# Films with (110) faces that contain lead: work function, surface energy and density of states near the Fermi level

Calculations with PBEsol in GPAW 26.7.0 gave the work function, surface energy and density of states near the Fermi level listed here. The table holds 11 films with (110) faces that contain lead.

```
crystal        crystal structure    film  work function (eV)  surface energy (J/m²)  DOS within 0.2 eV of the Fermi level (states/eV per atom)
FeRu2Pb(110)             Heusler   4.4 Å                 4.5                    1.4                                                       1.49
Sc2ZnPb(110)              P4/mmm   7.4 Å                 4.0                    1.0                                                       1.00
YAuPb(110)          half-Heusler   7.1 Å                 4.1                    1.2                                                       0.95
RhPb(110)              CsCl type  11.7 Å                 4.2                    0.5                                                       0.92
CdPtPb(110)         half-Heusler   4.6 Å                 4.0                    0.9                                                       0.84
NaPb(110)                 P4/mmm   9.5 Å                 3.4                    0.4                                                       0.61
NaAuPb(110)                 Fmmm   4.9 Å                 3.5                    0.5                                                       0.55
PbBi(110)                 P4/mmm   4.9 Å                 3.6                    0.3                                                       0.46
Li2AgPb(110)               F-43m   7.0 Å                 3.9                    0.7                                                       0.44
LiPb(110)              CsCl type  14.9 Å                 3.6                    0.5                                                       0.42
NaInPtPb(110)              F-43m   4.9 Å                 3.1                    0.3                                                       0.40
```

As a rule, a larger work function comes with a higher surface energy. The rule is not strict. The tendency does not hold for RhPb(110) and Sc2ZnPb(110). The work function is 4.2 eV for RhPb(110) and 4.0 eV for Sc2ZnPb(110). The surface energy is 0.5 J/m² for RhPb(110) and 1.0 J/m² for Sc2ZnPb(110), so lower for RhPb(110).